Data for films that contain oxygen: calculated electron affinity, band gap and ionisation energy

The table below lists the electron affinity, band gap and ionisation energy of 11 films that contain oxygen. All values were calculated with LDA in CP2K. All structures were first relaxed with PBEsol. Only then were the listed properties calculated, with a different method.

```
crystal	crystal structure	film	electron affinity (eV)	band gap (eV)	ionisation energy (eV)
SnO2(100)	rutile	11.9 Å	7.12	1.29	8.41
TiO2(010)	Pbca	9.2 Å	5.69	2.50	8.20
Ga2O3(100)	–	12 Å, Ga at the surface	5.40	2.07	7.47
AlInO3(11-20)	R3c	7.7 Å	5.25	1.68	6.93
Ag2O(111)	Pn-3m	5.4 Å	5.10	0.69	5.80
PbSbAsO6(11-20)	P312	10.3 Å	5.08	2.34	7.43
ZrO2(100)	Pca2_1	5.3 Å	4.10	3.63	7.75
Sc2O3(0001)	P-3m1	16.6 Å	3.73	3.62	7.35
ScGaO3(100)	C2/m	18.8 Å	3.44	3.40	6.84
Mg4ZnO5(010)	Immm	4.2 Å	2.72	2.56	5.28
CaMgO4(001)	P2_1/c	5.2 Å	1.77	3.13	4.90
```

The band gap ranges from 0.69 eV for Ag2O(111) to 3.63 eV for ZrO2(100). As a rule, crystals with a larger electron affinity have a smaller band gap, though the tendency is not strict. TiO2(010) and Ag2O(111) show an exception. The electron affinity is larger for TiO2(010) (5.69 eV, against 5.10 eV for Ag2O(111)), yet the band gap of TiO2(010) is larger: 2.50 eV against 0.69 eV. The same departure from the tendency also appears for ZrO2(100) and Mg4ZnO5(010): the electron affinity of ZrO2(100) is larger (4.10 eV versus 2.72 eV), but its band gap is larger, at 3.63 eV compared with 2.56 eV. Although the electron affinity of Ag2O(111) (5.10 eV) is close to that of PbSbAsO6(11-20) (5.08 eV), their band gaps are well apart, at 0.69 eV and 2.34 eV.